## Crystals that contain germanium, mean nearest-neighbour distance, formation energy and density

I ran LDA calculations in VASP 6.6.1 for 13 crystals that contain germanium, and the table collects their mean nearest-neighbour distance, formation energy and density. The mean atomic mass column comes from the chemical formula alone.

```
crystal      structure  mean nearest-neighbour distance (Å)  mean atomic mass (u)  formation energy (eV/atom)  density (g/cm³)
HfWSiGeO8          P-1                                 1.84                 49.25                       -2.77             8.20
GeSn2C            P3m1                                 2.31                 80.52                        0.68             6.24
SiGe3S8           R-3m                                 2.34                 41.87                       -0.44             3.82
Si11Ge              C2                                 2.35                 31.80                        0.00             2.64
NiPdSiGe        Pmn2_1                                 2.36                 66.46                       -0.48             8.10
Co2NiGe6         P-3m1                                 2.38                 68.04                       -0.26             7.88
SiGe7             P3m1                                 2.43                 67.06                        0.01             5.02
ScRuGe           P-62m                                 2.56                 72.89                       -0.84             7.84
Zr2Pt2Si3Ge       Pmm2                                 2.56                 91.19                       -0.72             9.37
Ge4Te2SeS         C2/m                                 2.76                 82.09                       -0.16             6.08
GeSnTe2            R3m                                 2.96                111.63                       -0.17             6.65
Cs2GePbI6       Pmc2_1                                 3.16                130.71                       -1.24             5.52
BaGe          P6_3/mmc                                 3.17                104.98                        0.25             3.93
```

As a rule, the larger the mean nearest-neighbour distance, the higher the mean atomic mass, although the trend is not strict. NiPdSiGe does not fit the trend. Compared with GeSn2C, its mean nearest-neighbour distance is larger (2.36 Å against 2.31 Å), while its mean atomic mass is lower (66.46 u against 80.52 u). GeSn2C and Si11Ge are close in mean nearest-neighbour distance, at 2.31 Å and 2.35 Å, yet their mean atomic masses are 80.52 u and 31.80 u. The largest mean nearest-neighbour distance in the table belongs to BaGe (3.17 Å), the smallest to HfWSiGeO8 (1.84 Å).